Calculated densities of states near the Fermi level of 15 crystals of space group P-3m1 (PBE, FLEUR). Geometries come from a prior relaxation with PBEsol. The formula alone gives the mean atomic mass. It is not a calculated result.

```
crystal	mean atomic mass (u)	DOS within 0.2 eV of the Fermi level (states/eV per atom)
Au3PdSn4	146.5	0.32
TiNb2MoN4	48.2	0.41
CoPt2Si6	68.6	0.18
SrAl2Si2	39.6	0.14
Hf3Zn2Au	143.9	0.95
NbSiC2	36.3	0.19
Ni2Ge3	67.1	0.51
CaAl2Ga2	46.7	0.46
CaGe2Sn2	84.6	0.28
Na2CuO2	28.3	1.00
ZrMoN2	53.8	0.31
Co2NiPdSn4	94.7	0.59
Ge2Pb	117.5	0.15
Ag3Sb	111.3	0.31
YSc2N3	36.8	0.02
```

No clear link between mean atomic mass and density of states near the Fermi level appears in these data. The 3 crystals that contain silicon have a mean density of states near the Fermi level of 0.17 states/eV per atom, the others one of 0.44 states/eV per atom.